## Crystals with the spinel structure that contain oxygen: density, lattice parameter a, maximum zone-centre phonon frequency without LO shift and minimum optical phonon frequency

What follows are the calculated density, lattice parameter a, maximum zone-centre phonon frequency without LO shift and minimum optical phonon frequency of 15 crystals with the spinel structure that contain oxygen. The method was PET-OMat-S, and the program was UPET.

<table>
<tr><th>crystal</th><th>density (g/cm³)</th><th>a (Å)</th><th>max. phonon at Γ, no LO shift (cm⁻¹)</th><th>min. optical phonon at Γ (cm⁻¹)</th></tr>
<tr><td>K2WO4</td><td>4.14</td><td>10.15</td><td>869.17</td><td>67.44</td></tr>
<tr><td>In2CdO4</td><td>6.63</td><td>9.33</td><td>562.79</td><td>81.73</td></tr>
<tr><td>SiSn2O4</td><td>5.48</td><td>9.28</td><td>763.83</td><td>−122.58</td></tr>
<tr><td>MnIn2O4</td><td>5.99</td><td>9.18</td><td>551.96</td><td>79.52</td></tr>
<tr><td>ZnIn2O4</td><td>6.43</td><td>9.05</td><td>554.33</td><td>75.71</td></tr>
<tr><td>In2NiO4</td><td>6.31</td><td>9.05</td><td>557.02</td><td>74.58</td></tr>
<tr><td>ZrFe2O4</td><td>5.04</td><td>8.89</td><td>711.41</td><td>132.35</td></tr>
<tr><td>Pt2SiO4</td><td>9.65</td><td>8.72</td><td>738.58</td><td>55.36</td></tr>
<tr><td>CrGa2O4</td><td>5.34</td><td>8.60</td><td>645.44</td><td>125.63</td></tr>
<tr><td>MnGa2O4</td><td>5.41</td><td>8.59</td><td>661.65</td><td>126.75</td></tr>
<tr><td>Mn2SiO4</td><td>4.41</td><td>8.47</td><td>782.20</td><td>103.09</td></tr>
<tr><td>AlRu2O4</td><td>6.47</td><td>8.44</td><td>645.44</td><td>167.38</td></tr>
<tr><td>TiNi2O4</td><td>5.11</td><td>8.41</td><td>740.82</td><td>152.62</td></tr>
<tr><td>Mg2GeO4</td><td>4.23</td><td>8.35</td><td>716.91</td><td>196.56</td></tr>
<tr><td>Al2CoO4</td><td>4.30</td><td>8.18</td><td>744.18</td><td>180.65</td></tr>
</table>

The lattice parameter a and the minimum optical phonon frequency mostly pull in opposite directions. A larger lattice parameter a usually comes with a lower minimum optical phonon frequency. In2CdO4 and Pt2SiO4 go against this tendency. In2CdO4 has the larger lattice parameter a, 9.33 Å against 8.72 Å. Yet its minimum optical phonon frequency is higher, 81.73 cm⁻¹ against 55.36 cm⁻¹. The tendency also breaks down for ZrFe2O4 and Mn2SiO4. With 8.89 Å, ZrFe2O4 has a larger lattice parameter a than Mn2SiO4, which has 8.47 Å. Even so, the minimum optical phonon frequency of ZrFe2O4 is higher, at 132.35 cm⁻¹ versus 103.09 cm⁻¹. Among the crystals, 3 contain silicon. Their mean minimum optical phonon frequency is 11.96 cm⁻¹, compared with 121.74 cm⁻¹ for the others.

The phonon frequencies are listed below. Where a value is negative, the frequency is in fact imaginary. That is a sign that this arrangement of atoms is not stable.